I calculated the formation energies of 11 crystals of space group I-4m2 with PBEsol in Quantum ESPRESSO, and the table below lists the results. The mean atomic mass is not a result of the calculations. It follows from the formula.

| crystal | mean atomic mass (u) | formation energy (eV/atom) |
|---|---|---|
| B7AsN6 | 16.8 | −0.89 |
| KGaF4 | 30.8 | −2.65 |
| ZrHfTi2O8 | 41.1 | −3.28 |
| YGa2N3 | 45.1 | −0.79 |
| Al2InAs2N | 55.4 | −0.35 |
| Si4Ge5Sn | 59.4 | 0.05 |
| TaCoNiSi2 | 70.9 | −0.54 |
| Ga2InAs3 | 79.8 | −0.26 |
| Ge3Sn5C2 | 83.5 | 0.51 |
| Cd3Te2Se | 111.9 | −0.42 |
| Bi2TeSe2 | 140.7 | −0.05 |

On the whole the formation energy goes up with the mean atomic mass, with some exceptions. Cd3Te2Se and Si4Ge5Sn do not fit the trend: mean atomic mass 111.9 u against 59.4 u, yet formation energy −0.42 eV/atom against 0.05 eV/atom, so the formation energy of Cd3Te2Se is lower.